For 17 films that contain niobium, the table gives the work function, mean nearest-neighbour distance and surface energy as obtained from PBE calculations carried out with the unnamed code.

| crystal | crystal structure | film | work function (eV) | mean nearest-neighbour distance (Å) | surface energy (J/m²) |
|---|---|---|---|---|---|
| NbN(110) | zinc blende | 11.8 Å | 4.27 | 2.0223 | 0.6 |
| TaNb2CN2(010) | Imm2 | 4.4 Å | 3.26 | 2.1363 | 1.2 |
| TiNbGe4(010) | Amm2 | 7.4 Å | 4.47 | 2.6002 | 1.3 |
| ZrHfNbN3(010) | Imm2 | 6.8 Å | 2.40 | 2.1813 | 1.4 |
| NbRuSb(110) | half-Heusler | 4.4 Å | 4.17 | 2.4674 | 1.7 |
| Nb4PC2S(11-20) | P-6m2 | 5.0 Å | 4.04 | 2.2379 | 2.0 |
| TiNbRu2(110) | P4/mmm | 4.3 Å | 4.29 | 2.5678 | 2.1 |
| NbC(10-10) | NiAs type | 5.4 Å | 3.75 | 2.1493 | 2.4 |
| Nb2V2CN3(010) | Cm | 4.6 Å | 3.95 | 2.0036 | 2.4 |
| ScNbB2(100) | Pmn2_1 | 7.9 Å | 3.50 | 2.0626 | 2.5 |
| NbReSi(10-10) | P-62m | 11.9 Å | 4.47 | 2.5248 | 2.6 |
| NbMo2CN2(11-20) | P3m1 | 5.8 Å | 4.24 | 2.0742 | 2.6 |
| Nb3Co8(100) | C2/m | 8.0 Å | 4.27 | 2.4636 | 2.6 |
| Nb2W3(010) | Fmmm | 4.5 Å | 4.53 | 2.6525 | 2.8 |
| NbWMo2(010) | Cmm2 | 9.1 Å | 4.55 | 2.7038 | 2.8 |
| TiNb3C2N2(11-20) | P-6m2 | 6.1 Å | 3.97 | 2.0587 | 2.8 |
| Ta2NbC3(10-10) | P-3m1 | 8.2 Å | 4.23 | 2.0896 | 3.2 |

Of the crystals listed, NbWMo2(010) has the largest work function, 4.55 eV, and ZrHfNbN3(010) the smallest, 2.40 eV. If the crystals are compared in pairs, the one with the larger work function mostly has the larger mean nearest-neighbour distance too. An exception is found in NbN(110) and ZrHfNbN3(010), where the crystal with the larger work function, NbN(110) (4.27 eV against 2.40 eV), has the smaller mean nearest-neighbour distance, 2.0223 Å against 2.1813 Å.